Density and lattice parameter a of crystals of the CsCl type: calculated values

The table lists the calculated density and lattice parameter a of 9 crystals of the CsCl type, obtained at the MS2 level with GPAW. The column of mean atomic masses derived from the formulas, not from the calculations.

| crystal | mean atomic mass (u) | density (g/cm³) | a (Å) |
|---|---|---|---|
| TaRu | 141.0 | 15.1 | 3.143 |
| HfCo | 118.7 | 12.7 | 3.145 |
| AgRu | 104.5 | 11.6 | 3.106 |
| CuPd | 85.0 | 10.8 | 2.965 |
| MgAg | 66.1 | 6.1 | 3.293 |
| YP | 59.9 | 4.8 | 3.466 |
| CsI | 129.9 | 4.4 | 4.613 |
| CsBr | 106.4 | 4.4 | 4.327 |
| CsCl | 84.2 | 4.0 | 4.132 |

Where the lattice parameter a was larger, the density was usually lower. A counterexample came from TaRu and CuPd: with 3.143 Å the lattice parameter a of TaRu was larger than the 2.965 Å of CuPd, but its density of 15.1 g/cm³ was higher than 10.8 g/cm³. Among the 3 crystals that contain caesium, the lattice parameter a averaged 4.357 Å, against 3.186 Å among the rest.